The table below collects the density and mean nearest-neighbour distance for 13 crystals that contain molybdenum, computed with SCAN in GPAW. One column doesn't come from the calculations at all. The mean atomic mass follows directly from each formula.

```
crystal      structure  density (g/cm³)  mean nearest-neighbour distance (Å)  mean atomic mass (u)
WMo          CsCl type             14.9                                2.724                139.90
WMo               R-3m             14.5                                2.690                139.90
PdMo3       Cu3Au type             10.8                                2.779                 98.57
RuMoGe           P-6m2             10.4                                2.553                 89.88
CoMo2         fluorite              9.1                                2.462                 83.61
PtMoS4            Imma              5.8                                2.401                 69.88
AlMoGe          P3_212              7.3                                2.613                 65.19
MoP            WC type              7.4                                2.449                 63.46
MoSnS4            Imma              4.3                                2.439                 57.15
FeMoP2           P-3m1              6.8                                2.300                 53.44
MoSi2           P6_222              6.3                                2.550                 50.71
CoNiMo2Si8        P2/m              5.2                                2.312                 44.52
TiMoN2           P-6m2              7.3                                2.145                 42.96
```

Of all the crystals here, PdMo3 gives the largest mean nearest-neighbour distance, 2.779 Å, and TiMoN2 the smallest mean nearest-neighbour distance, 2.145 Å. There's a trend here: go to a larger mean nearest-neighbour distance and the mean atomic mass tends to be higher too. Take MoSi2 and PtMoS4, though. The mean nearest-neighbour distance of MoSi2 is larger, 2.550 Å to 2.401 Å, but its mean atomic mass, at 50.71 u, is lower than the 69.88 u of PtMoS4. A further pair goes against the trend. Comparing AlMoGe with CoMo2, the mean nearest-neighbour distance is 2.613 Å against 2.462 Å, so AlMoGe has the larger mean nearest-neighbour distance, while its mean atomic mass comes out lower: 65.19 u against 83.61 u. Look at RuMoGe and MoSi2. Their mean nearest-neighbour distance is nearly the same (2.553 Å, 2.550 Å), but the mean atomic mass is not: 89.88 u for RuMoGe, 50.71 u for MoSi2.